**Table: density, volume per atom, minimum direct gap and effective hole mass, crystals that contain tungsten**

For each of 8 crystals that contain tungsten, the density, volume per atom, minimum direct gap and effective hole mass were calculated with GFN1-xTB, using tblite 0.8.0, and are entered in the table.

```
crystal    structure  density (g/cm³)  volume per atom (Å³)  minimum direct gap (eV)  hole mass (mₑ)
W3MoSe2S6       P3m1              7.9                  17.5                      0.8            0.72
W2Mo2SeS7       P3m1              6.8                  17.5                      1.3            0.80
W3MoSe8        P-6m2              9.3                  19.0                      1.3            0.80
WMoSe4          Pmmn              8.5                  19.3                      1.4            1.09
W3MoSe8         Pmm2              9.3                  19.0                      1.4            0.76
WMoSe3S           Cm              8.2                  18.6                      1.5            0.94
WMoS4           C2/m              6.5                  17.3                      1.7            0.80
W2MoS6            Cm              7.1                  17.1                      1.8            0.69
```

Of all entries, WMoSe4 shows the largest volume per atom (19.3 Å³) and W2MoS6 the smallest (17.1 Å³). Where the density is higher, the volume per atom tends to be larger as well. Compare W3MoSe8 (P-6m2) with WMoSe4: W3MoSe8 (P-6m2) has the higher density (9.3 g/cm³ against 8.5 g/cm³) but the smaller volume per atom (19.0 Å³ against 19.3 Å³). Density follows from mean atomic mass divided by volume per atom. With mass in u and volume in Å³, multiply by 1.6605 for g/cm³. Mean volume per atom: 17.6 Å³ for the 5 crystals that contain sulfur, 19.1 Å³ for the rest.

Bear in mind that some of these crystals exist only on paper. Calculations like these do not show whether they can be made.